### Minimum direct gap and surface energy of films with (110) faces from calculation

Calculations with r2SCAN in VASP supply the minimum direct gap and surface energy of the 7 films with (110) faces gathered in the following table.

```
crystal       crystal structure    film  minimum direct gap (eV)  surface energy (J/m²)
HgCdTe2(110)             Pmc2_1  11.9 Å                      1.1                   0.17
TlCuSe2(110)              I-42d   8.3 Å                      0.3                   0.34
MgTe(110)             rock salt   4.2 Å                      2.0                   0.35
Mg2SeS(110)              P4/mmm  13.3 Å                      2.9                   0.41
InSb(110)           zinc blende   9.2 Å                      1.1                   0.44
BaWO4(110)             I4_1/amd  11.3 Å                      4.7                   0.44
ZnO(110)              rock salt   9.0 Å                      0.5                   1.75
```

The minimum direct gap ranges from 0.3 eV for TlCuSe2(110) to 4.7 eV for BaWO4(110). No clear connection between the minimum direct gap and the surface energy appears in these data.